Listed below are the ionisation energy, band gap and electron affinity of 14 films that contain oxygen, each of them calculated at the LAK level with VASP. The calculations start from crystal structures that had already been relaxed with PBEsol.

| crystal | crystal structure | film | ionisation energy (eV) | band gap (eV) | electron affinity (eV) |
|---|---|---|---|---|---|
| GeO2(001) | P4_12_12 | 9.0 Å | 8.412 | 2.508 | 5.904 |
| ZrTiO4(010) | P2/c | 5.1 Å | 8.489 | 4.301 | 4.189 |
| ZrO2(001) | P4_2/mnm | 8.1 Å | 5.480 | 3.586 | 1.894 |
| GeSnO4(010) | Cmmm | 13.1 Å | 7.799 | 1.602 | 6.197 |
| TiGe2O6(001) | C2 | 5.8 Å | 7.502 | 3.185 | 4.317 |
| CsSbO2(001) | C2/c | 7.1 Å | 4.545 | 2.858 | 1.688 |
| Ta2O5(010) | Pmmn | 19.5 Å | 5.894 | 1.539 | 4.355 |
| KSbO2(001) | C2/c | 9.2 Å | 4.613 | 2.402 | 2.211 |
| AlGaCu2O4(001) | Pnnm | 4.4 Å | 4.682 | 1.085 | 3.597 |
| MgPbO2(100) | P4/nmm | 6.0 Å | 4.793 | 1.893 | 2.900 |
| CaMnO3(100) | Pnma | 5.3 Å | 5.929 | 1.386 | 4.543 |
| LaCuSeO(100) | P4/nmm | 8.0 Å | 3.673 | 1.671 | 2.002 |
| TiSiO4(110) | Imm2 | 14.6 Å | 6.487 | 0.966 | 5.521 |
| CdSnO3(001) | C2/m | 14.1 Å | 7.254 | 1.450 | 5.804 |

The largest electron affinity in the table is found for GeSnO4(010), namely 6.197 eV, and the smallest for CsSbO2(001), namely 1.688 eV. The electron affinity and the ionisation energy broadly move together in this set, so that crystals with a larger electron affinity mostly show a higher ionisation energy as well.

TiSiO4(110) runs against this tendency: its electron affinity of 5.521 eV is larger than that of ZrTiO4(010) (4.189 eV), yet its ionisation energy, 6.487 eV, is lower than the 8.489 eV found for ZrTiO4(010). For the 3 crystals that contain germanium, the electron affinity averages 5.473 eV, whereas for the remaining crystals it averages 3.519 eV.